For this part of the report, 10 films that contain silicon were calculated with HSE06 in the unnamed code, and their ionisation energy, band gap and electron affinity are given in the table. The atomic positions and cell shapes came from an earlier relaxation with PBEsol.

| crystal | crystal structure | film | ionisation energy (eV) | band gap (eV) | electron affinity (eV) |
|---|---|---|---|---|---|
| HfSiC2(11-20) | – | 10 Å, Hf at the surface | 4.03 | 1.485 | 2.544 |
| Ti2Ni2SiGe(110) | – | 8 Å, Si at the surface | 4.14 | 0.431 | 3.706 |
| Si2Ge(11-20) | P3m1 | 7.8 Å, H-capped | 5.05 | 1.846 | 3.205 |
| Hg5Si2Ge3S5(11-20) | – | 9 Å, Si at the surface | 5.42 | 0.872 | 4.552 |
| SiC(10-10) | wurtzite | 16.0 Å, H-capped | 5.52 | 3.450 | 2.075 |
| Mg2SiSnN4(100) | I-4 | 11.8 Å | 5.71 | 0.580 | 5.127 |
| CdCu2SiTe4(100) | I-42m | 12.2 Å | 5.72 | 1.025 | 4.696 |
| TiSiN2O(010) | Cc | 5.8 Å | 5.97 | 3.145 | 2.828 |
| Sc2TiSiO7(010) | Cm | 13.0 Å | 7.34 | 5.644 | 1.693 |
| SiO2(100) | P4_12_12 | 5.0 Å | 9.84 | 7.605 | 2.238 |

Crystals with a larger band gap tended to have a smaller electron affinity. This did not hold for CdCu2SiTe4(100) and Ti2Ni2SiGe(110). The band gap of CdCu2SiTe4(100) was larger, 1.025 eV against 0.431 eV, yet its electron affinity was larger, 4.696 eV against 3.706 eV.